Listed below are 8 point defects in crystals that contain phosphorus with their change in volume per atom and distance to the site's neighbours, as calculated with PET-OMAD-S in UPET 0.3.1.

| crystal | crystal structure | defect | change in volume (%) | mean distance to neighbours (Å) |
|---|---|---|---|---|
| Al4SbAs2P | P-42m | Te-doped, cell of 32 atoms | 2.048 | 2.7259 |
| Ga3AsP2 | Cm | 8.33% Hg | 1.624 | 2.4945 |
| TiWPC | R3m | Cl-doped, cell of 28 atoms | 0.989 | 2.6583 |
| ScP | rock salt | Si-doped, cell of 32 atoms | 0.420 | 2.6648 |
| Al6As5P | Pm | Zn-doped, cell of 24 atoms | 0.021 | 2.4129 |
| Al2GaP3 | Cm | Ge-doped, cell of 24 atoms | -0.253 | 2.3563 |
| GaIn2SbP2 | P3m1 | 12.5% Mg | -0.811 | 2.5650 |
| K4PCl | R-3m | S-doped, cell of 24 atoms | -0.848 | 3.2120 |

Between the distance to the site's neighbours and the change in volume per atom, the table revealed no consistent tendency. Of the crystals listed, Te-doped Al4SbAs2P had the largest change in volume per atom, 2.048 %, and S-doped K4PCl had the smallest change in volume per atom, -0.848 %. Taken separately, the 3 crystals that contain arsenic averaged 1.231 % in change in volume per atom, while the others averaged -0.101 %.